# Computed volume per atom, band gap and effective electron mass for a set of crystals that contain sodium

The volume per atom, band gap and effective electron mass shown for these 6 crystals that contain sodium are calculated values, obtained with WC in Quantum ESPRESSO.

```
crystal     structure  volume per atom (Å³)  band gap (eV)  electron mass (mₑ)
Na2Zn3Te4       P-43m                29.620            0.9               0.094
NaLiZn3Te4      P-43m                27.107            1.2               0.109
Na2TaNbO6       Fm-3m                12.280            1.9               0.397
BaNaRePbO6      F-43m                13.697            2.0               0.844
NaN3             R-3m                14.924            4.0               1.501
NaSbF6          Fm-3m                18.938            5.0               0.961
```

The largest effective electron mass in the table belongs to NaN3, at 1.501 mₑ, and the smallest effective electron mass to Na2Zn3Te4, at 0.094 mₑ. Where the band gap is larger, the effective electron mass is usually larger too. One pair that goes against it is NaSbF6 and NaN3. Although NaSbF6 has the larger band gap, 5.0 eV compared with 4.0 eV, its effective electron mass of 0.961 mₑ is smaller than the 1.501 mₑ of NaN3.